## Crystals that contain germanium and their calculated maximum zone-centre phonon frequency without LO shift and shear modulus

This table contains the maximum zone-centre phonon frequency without LO shift and shear modulus of 12 crystals that contain germanium. All values were obtained from calculations with SevenNet-0 in SevenNet.

\begin{tabular}{lrrr}
\hline
crystal & structure & max. phonon at Γ, no LO shift (cm⁻¹) & shear modulus (GPa) \\
\hline
Si2GePbO8 & C2/m & 833.9 & 99 \\
SiGeSn2O8 & P2 & 779.3 & 97 \\
ZrGeO4 & P2\_12\_12 & 727.1 & 70 \\
Co4NiGe & P-6m2 & 281.3 & 54 \\
ZnGe2O5 & P-1 & 794.7 & 50 \\
Si9Ge & R3m & 411.1 & 46 \\
BaGe2O5 & P-1 & 733.5 & 43 \\
Si3Ge & R3m & 394.1 & 40 \\
Ru4Si3Ge & R3 & 346.1 & 37 \\
HfCo2Si4Ge & Pm & 435.2 & 35 \\
La2SiGe & Amm2 & 204.7 & 21 \\
Ti5Pt5Si2Ge3 & R3m & 264.7 & 21 \\
\hline
\end{tabular}

A tendency can be observed for the shear modulus to be higher in crystals whose maximum zone-centre phonon frequency without LO shift is higher, though not without exceptions. HfCo2Si4Ge departs from this tendency: its maximum zone-centre phonon frequency without LO shift is higher than that of Co4NiGe (435.2 cm⁻¹ against 281.3 cm⁻¹), yet its shear modulus is lower (35 GPa against 54 GPa). In maximum zone-centre phonon frequency without LO shift, SiGeSn2O8 and ZnGe2O5 are almost equal, at 779.3 cm⁻¹ and 794.7 cm⁻¹. In shear modulus, by contrast, they differ distinctly, at 97 GPa and 50 GPa. The 5 crystals that contain oxygen have a mean maximum zone-centre phonon frequency without LO shift of 773.7 cm⁻¹, against 333.9 cm⁻¹ for the remaining crystals.